**Crystals of two elements and their calculated elastic constant C44 and longitudinal speed of sound**

We used VASP with PBE to calculate the elastic constant C44 and longitudinal speed of sound of 9 crystals of two elements, and the table summarizes what came out.

\begin{tabular}{lrr}
\hline
crystal & C44 (GPa) & longitudinal speed of sound (km/s) \\
\hline
ZnPb (CsCl type) & 3.3 & 2.270 \\
ZnCl2 (I-42d) & 8.0 & 2.305 \\
Cu2O (Pn-3m) & 7.5 & 4.523 \\
PdS (P4\_2/mmc) & 14.4 & 4.628 \\
Lu2O3 (R-3) & 61.3 & 4.970 \\
InNi (CsCl type) & 60.0 & 4.308 \\
HfRh3 (Cu3Au type) & 151.3 & 5.349 \\
BaSe (rock salt) & 15.8 & 3.656 \\
CdF2 (fluorite) & 17.5 & 4.667 \\
\hline
\end{tabular}

Across the table, the longitudinal speed of sound ranges from 2.270 km/s for ZnPb to 5.349 km/s for HfRh3. There is a general tendency for the elastic constant C44 to be higher where the longitudinal speed of sound is higher. Cu2O and BaSe run against this tendency. Although the longitudinal speed of sound of Cu2O is higher, 4.523 km/s as against 3.656 km/s, its elastic constant C44 (7.5 GPa) is lower than that of BaSe (15.8 GPa). PdS and InNi also go against the tendency: PdS has the higher longitudinal speed of sound (4.628 km/s against 4.308 km/s), yet its elastic constant C44 is lower than that of InNi (14.4 GPa against 60.0 GPa).